### Calculated mean nearest-neighbour distance and band gap for crystals that contain cadmium

Using GPAW 26.7.0 with r2SCAN, the mean nearest-neighbour distance and band gap of 11 crystals that contain cadmium were calculated, and they are listed in the following table. The mean atomic mass was not calculated with the method above. It follows from the chemical formula.

```json
[
  {"crystal": "ZnCdCu2O4", "structure": "Pm", "mean nearest-neighbour distance (Å)": 1.97, "band gap (eV)": 0.00, "mean atomic mass (u)": 46},
  {"crystal": "CeCdCuO4", "structure": "I4mm", "mean nearest-neighbour distance (Å)": 2.12, "band gap (eV)": 0.00, "mean atomic mass (u)": 54},
  {"crystal": "CdCu5", "structure": "P6/mmm", "mean nearest-neighbour distance (Å)": 2.50, "band gap (eV)": 0.00, "mean atomic mass (u)": 72},
  {"crystal": "ScCdSbS", "structure": "R3m", "mean nearest-neighbour distance (Å)": 2.59, "band gap (eV)": 0.78, "mean atomic mass (u)": 78},
  {"crystal": "ZnCd3TeSe2S", "structure": "Amm2", "mean nearest-neighbour distance (Å)": 2.57, "band gap (eV)": 0.40, "mean atomic mass (u)": 90},
  {"crystal": "ZnCdHg2SeS3", "structure": "Pmm2", "mean nearest-neighbour distance (Å)": 2.47, "band gap (eV)": 0.58, "mean atomic mass (u)": 94},
  {"crystal": "CdSnSe2", "structure": "P4/mmm", "mean nearest-neighbour distance (Å)": 2.92, "band gap (eV)": 0.00, "mean atomic mass (u)": 97},
  {"crystal": "Cd2Hg2SeS3", "structure": "Pmm2", "mean nearest-neighbour distance (Å)": 2.57, "band gap (eV)": 0.50, "mean atomic mass (u)": 100},
  {"crystal": "ZnCd3Te3S", "structure": "R3m", "mean nearest-neighbour distance (Å)": 2.57, "band gap (eV)": 1.09, "mean atomic mass (u)": 102},
  {"crystal": "CdCu4HgSn2Te8", "structure": "Amm2", "mean nearest-neighbour distance (Å)": 2.64, "band gap (eV)": 0.00, "mean atomic mass (u)": 114},
  {"crystal": "Cd7Pb", "structure": "P4/mmm", "mean nearest-neighbour distance (Å)": 3.11, "band gap (eV)": 0.00, "mean atomic mass (u)": 124}
]
```

Among these crystals, the mean nearest-neighbour distance is largest for Cd7Pb (3.11 Å) and smallest for ZnCdCu2O4 (1.97 Å). The mean atomic mass and the mean nearest-neighbour distance tend to rise together: a higher mean atomic mass usually goes with a larger mean nearest-neighbour distance. ZnCdHg2SeS3 and ScCdSbS break the pattern. The mean atomic mass is 94 u for ZnCdHg2SeS3 and 78 u for ScCdSbS, yet the mean nearest-neighbour distance of ZnCdHg2SeS3, 2.47 Å, is smaller than the 2.59 Å of ScCdSbS. Likewise, ZnCd3Te3S has a higher mean atomic mass than CdSnSe2 (102 u and 97 u), while its mean nearest-neighbour distance is smaller, with 2.57 Å compared with 2.92 Å.